The table lists mean nearest-neighbour distance, formation energy and density for 8 crystals that contain hydrogen, calculated with PET-MAD-S 1.6 in UPET. The mean atomic mass follows from the chemical formula and is therefore not an output of the calculations.

```
crystal	structure	mean nearest-neighbour distance (Å)	formation energy (eV/atom)	mean atomic mass (u)	density (g/cm³)
CaScSiH	P-6m2	2.40	-0.51	29	2.44
CaHCl	P6_3/mmc	2.47	-1.68	26	2.49
Cs2RbBiH6	Fm-3m	2.48	0.02	57	4.06
ZrHf2SnH8	R-3m	2.02	-0.25	48	7.89
MgZnHF3	Cmcm	1.85	-2.41	25	3.81
Rb2CaH4	I4/mmm	2.45	-0.41	31	2.41
Mg4H7F	Amm2	1.93	-0.69	10	1.68
CuAgB2H8	P3m1	1.33	0.18	17	2.96
```

The largest value of mean nearest-neighbour distance is found for Cs2RbBiH6, the smallest for CuAgB2H8. The two values are 2.48 Å and 1.33 Å. In general, where the mean nearest-neighbour distance is larger, the mean atomic mass is higher too.

Compare CaHCl (mean nearest-neighbour distance 2.47 Å, mean atomic mass 26 u) with ZrHf2SnH8 (mean nearest-neighbour distance 2.02 Å, mean atomic mass 48 u). Here the crystal with the larger mean nearest-neighbour distance has the lower mean atomic mass. The mean nearest-neighbour distance is almost equal for CaHCl (2.47 Å) and Cs2RbBiH6 (2.48 Å). The mean atomic mass, however, differs clearly: 26 u against 57 u.